**Calculated values of density, maximum zone-centre phonon frequency without LO shift and minimum direct gap: crystals of space group Pnma**

Calculated density, maximum zone-centre phonon frequency without LO shift and minimum direct gap are given below for 6 crystals of space group Pnma. All values were obtained with PBEsol using the unnamed code.

| crystal | density (g/cm³) | max. phonon at Γ, no LO shift (cm⁻¹) | minimum direct gap (eV) |
|---|---|---|---|
| LaLuS3 | 5.810 | 346.9 | 2.05 |
| PbCl2 | 6.013 | 219.4 | 3.90 |
| PbBr2 | 6.818 | 145.1 | 3.18 |
| BiBrO | 7.869 | 474.5 | 2.85 |
| PbF2 | 8.581 | 349.0 | 4.46 |
| ThO2 | 10.907 | 594.8 | 3.42 |

- ThO2 has the highest density in the table, at 10.907 g/cm³, while LaLuS3 has the lowest, at 5.810 g/cm³.
- On the whole, the maximum zone-centre phonon frequency without LO shift tends to be higher where the density is higher.
- The tendency does not hold for PbBr2 and LaLuS3. Although PbBr2 has a higher density (6.818 g/cm³, against 5.810 g/cm³ for LaLuS3), its maximum zone-centre phonon frequency without LO shift of 145.1 cm⁻¹ is lower than the 346.9 cm⁻¹ of LaLuS3.
- For PbF2 8.581 g/cm³, PbCl2 6.013 g/cm³, PbBr2 6.818 g/cm³, which differ only in one element taken from successive rows of the same group, the density does not vary monotonically.